**Band gap, mean nearest-neighbour distance, electron affinity and ionisation energy for a set of sheets that contain tellurium**

Below are band gap, mean nearest-neighbour distance, electron affinity and ionisation energy of 8 sheets that contain tellurium, calculated with LDA using the unnamed plane-wave code.

\begin{tabular}{lrrrrr}
\hline
crystal & form & band gap (eV) & mean nearest-neighbour distance (Å) & electron affinity (eV) & ionisation energy (eV) \\
\hline
WTe2 & single layer & 1.243 & 2.69 & 3.71 & 4.956 \\
P2Te2Se & single layer & 0.555 & 2.67 & 4.06 & 4.615 \\
GaTeCl & single layer & 2.247 & 2.31 & 4.27 & 6.513 \\
As2Te3 & 3 layers & 0.506 & 2.72 & 4.44 & 4.943 \\
BiTeCl & single layer & 1.527 & 2.73 & 4.48 & 6.003 \\
AsTeCl & single layer & 1.237 & 2.37 & 4.51 & 5.745 \\
Bi2Te2Se & 2 layers & 0.404 & 3.02 & 4.88 & 5.281 \\
Y2Te2Se & single layer & 0.654 & 2.93 & 5.18 & 5.834 \\
\hline
\end{tabular}

Band gap ranges from 0.404 eV for Bi2Te2Se up to 2.247 eV for GaTeCl. Crystals with a larger band gap mostly have a higher ionisation energy as well.

The trend does not hold for WTe2 and Y2Te2Se. Although the band gap of WTe2 is larger (1.243 eV versus 0.654 eV), its ionisation energy is lower (4.956 eV versus 5.834 eV). Split by whether they contain chlorine, the crystals differ in mean band gap: 1.670 eV for those 3, 0.672 eV for the others.